On the ionisation energy, band gap and electron affinity of films that contain silicon

Calculated values of the ionisation energy, band gap and electron affinity are given below for 12 films that contain silicon. They were obtained with PBE, using VASP 6.6.1.

```json
[
  {"crystal": "Y2Si2SeO6(110)", "crystal structure": "–", "film": "11 Å, Se at the surface", "ionisation energy (eV)": 6.45, "band gap (eV)": 3.919, "electron affinity (eV)": 2.5},
  {"crystal": "Sc2Si2O7(110)", "crystal structure": "C2/m", "film": "10.3 Å", "ionisation energy (eV)": 7.17, "band gap (eV)": 4.054, "electron affinity (eV)": 3.1},
  {"crystal": "Si3Sn(100)", "crystal structure": "Pmma", "film": "4.0 Å, H-capped", "ionisation energy (eV)": 4.84, "band gap (eV)": 1.342, "electron affinity (eV)": 3.5},
  {"crystal": "SiGe(10-10)", "crystal structure": "wurtzite", "film": "6.8 Å, H-capped", "ionisation energy (eV)": 4.58, "band gap (eV)": 1.072, "electron affinity (eV)": 3.5},
  {"crystal": "SiSn(110)", "crystal structure": "zinc blende", "film": "10.7 Å, H-capped", "ionisation energy (eV)": 4.56, "band gap (eV)": 0.952, "electron affinity (eV)": 3.6},
  {"crystal": "Si2TeC2O7(010)", "crystal structure": "–", "film": "8 Å, Te at the surface", "ionisation energy (eV)": 5.30, "band gap (eV)": 1.582, "electron affinity (eV)": 3.7},
  {"crystal": "Si3GeC2(110)", "crystal structure": "C222_1", "film": "9.1 Å", "ionisation energy (eV)": 4.63, "band gap (eV)": 0.490, "electron affinity (eV)": 4.1},
  {"crystal": "SiSe2(110)", "crystal structure": "I-42d", "film": "12.1 Å", "ionisation energy (eV)": 6.18, "band gap (eV)": 1.981, "electron affinity (eV)": 4.2},
  {"crystal": "Si6GeC(11-20)", "crystal structure": "P3m1", "film": "3.7 Å", "ionisation energy (eV)": 5.14, "band gap (eV)": 0.762, "electron affinity (eV)": 4.4},
  {"crystal": "Si6SnC(11-20)", "crystal structure": "R3m", "film": "3.8 Å", "ionisation energy (eV)": 4.67, "band gap (eV)": 0.181, "electron affinity (eV)": 4.5},
  {"crystal": "LaNbSi2O8(100)", "crystal structure": "I-4m2", "film": "3.5 Å", "ionisation energy (eV)": 6.66, "band gap (eV)": 1.271, "electron affinity (eV)": 5.4},
  {"crystal": "SiGeO4(010)", "crystal structure": "Cc", "film": "8.9 Å", "ionisation energy (eV)": 6.86, "band gap (eV)": 1.341, "electron affinity (eV)": 5.5}
]
```

The ionisation energy and the band gap are broadly related in the same sense, a higher ionisation energy usually going with a larger band gap. The tendency does not hold for Si6SnC(11-20) and SiSn(110). Here Si6SnC(11-20) has the higher ionisation energy (4.67 eV, against 4.56 eV for SiSn(110)), but its band gap, 0.181 eV, is smaller than the 0.952 eV found for SiSn(110). The values of the ionisation energy extend from 4.56 eV, obtained for SiSn(110), up to 7.17 eV, obtained for Sc2Si2O7(110). Of the crystals listed, 5 contain oxygen. Their mean ionisation energy is 6.49 eV, against 4.94 eV for the others.